### Crystals that contain hafnium compared by volume per atom and density

The table below lists the volume per atom and density of 19 crystals that contain hafnium. I calculate all values with SevenNet-0 in SevenNet 0.13.0.

```
crystal,structure,volume per atom (Å³),density (g/cm³)
ZrHf3S8,Pmm2,20.495,5.963
ZrHfTi2O8,I-4,10.883,6.274
Ba4ZrHfNb2O12,P4/mmm,14.777,6.724
Sr2HfPbO6,Amm2,15.009,7.268
Hf2TiGeO8,P2/m,11.459,7.312
ZrHf2SiO8,Amm2,11.373,7.353
KLaHf2O6,P4/mmm,14.046,7.459
BaZrHfPbO6,P4mm,14.971,7.878
CaHf2PbO6,Pmm2,14.293,8.135
HfTiNbN3,P3m1,10.798,9.260
HfPdSn,half-Heusler,23.573,9.477
HfMnGe,P-62m,16.052,10.554
Hf2Ni2SiPb,P-4m2,18.056,10.877
HfNi2Sb,P6_3/mmc,15.886,10.914
Hf2InC,P6_3/mmc,17.886,11.230
Hf5C5O2,C2/m,12.116,11.244
HfMoCN,R3m,11.035,11.303
Hf6TiC7,R-3m,12.252,11.645
Hf3C2,P6_3/mmc,15.671,11.857
```

Sorting by volume per atom does not bring the density into any clear order in this set. The density follows from the mean atomic mass over the volume per atom. In u and Å³, a factor of 1.6605 converts the result to g/cm³.

Keep in mind that calculations like these say nothing about whether each crystal can be made. Some exist only on paper.